For 11 crystals of space group Imma, we calculated the minimum direct gap and formation energy with PBEsol, using Quantum ESPRESSO. The results are collected in the table. You do not need a calculation for the mean atomic mass: it is determined by the formula alone.

| crystal | minimum direct gap (eV) | mean atomic mass (u) | formation energy (eV/atom) |
|---|---|---|---|
| BaZrPb2O7 | 0.6 | 68.63 | -1.91 |
| BaHfGe2O7 | 2.2 | 52.10 | -2.37 |
| WMoO6 | 0.2 | 46.97 | -2.08 |
| InGaZnO4 | 1.6 | 44.85 | -1.70 |
| LaAlO3 | 3.8 | 42.78 | -3.42 |
| AlInO3 | 1.9 | 37.96 | -2.31 |
| ScAl2InN4 | 1.9 | 33.72 | -1.07 |
| TiCoCuO4 | 0.6 | 33.48 | -1.80 |
| MgGa2O4 | 2.7 | 32.54 | -2.22 |
| ZnAlGaO4 | 3.2 | 32.30 | -2.28 |
| ScAlO3 | 3.5 | 23.99 | -3.30 |

The formation energy and the minimum direct gap tend to move in opposite directions in this table, although not every pair of crystals follows the pattern. Not every pair fits. Take ScAl2InN4 (formation energy -1.07 eV/atom, minimum direct gap 1.9 eV) and WMoO6 (formation energy -2.08 eV/atom, minimum direct gap 0.2 eV): ScAl2InN4 has the higher formation energy, yet its minimum direct gap is larger. On average, the minimum direct gap is 2.9 eV for the 5 crystals that contain aluminium. For the remaining crystals it is 1.3 eV.